We list 9 films with (001) faces in the table below. Each row shows the surface energy, density of states near the Fermi level and mean nearest-neighbour distance of one crystal. These values were computed with PBEsol in VASP.

\begin{tabular}{lrrrrr}
\hline
crystal & crystal structure & film & surface energy (J/m²) & DOS within 0.2 eV of the Fermi level (states/eV per atom) & mean nearest-neighbour distance (Å) \\
\hline
Hf2Au(001) & I4/mmm & 17.3 Å & 2.91 & 1.08 & 2.9203 \\
Al(001) & fcc & 22.1 Å & 1.15 & 0.39 & 2.8290 \\
Nb(001) & bcc & 9.8 Å & 2.60 & 1.03 & 2.7593 \\
Ag2Pt3(001) & C2/m & 4.5 Å & 1.54 & 0.93 & 2.6927 \\
Ni3Sn2Bi2(001) & C2/m & 10.5 Å & 0.63 & 0.51 & 2.5571 \\
Hf3S4(001) & C2/m & 11.2 Å & 0.54 & 0.46 & 2.5148 \\
AlNiRu(001) & Cmcm & 7.5 Å & 2.31 & 1.01 & 2.4920 \\
InN(001) & rock salt & 11.6 Å & 0.93 & 0.16 & 2.3089 \\
Hf3C2N(001) & I4/mmm & 20.6 Å & 2.04 & 0.18 & 2.2385 \\
\hline
\end{tabular}

The table shows a tendency. The surface energy mostly grows with the density of states near the Fermi level. Ni3Sn2Bi2(001) and Hf3C2N(001) form an exception. Ni3Sn2Bi2(001) has the higher density of states near the Fermi level of the two, with 0.51 states/eV per atom against 0.18 states/eV per atom. Its surface energy, however, is lower, with 0.63 J/m² against 2.04 J/m².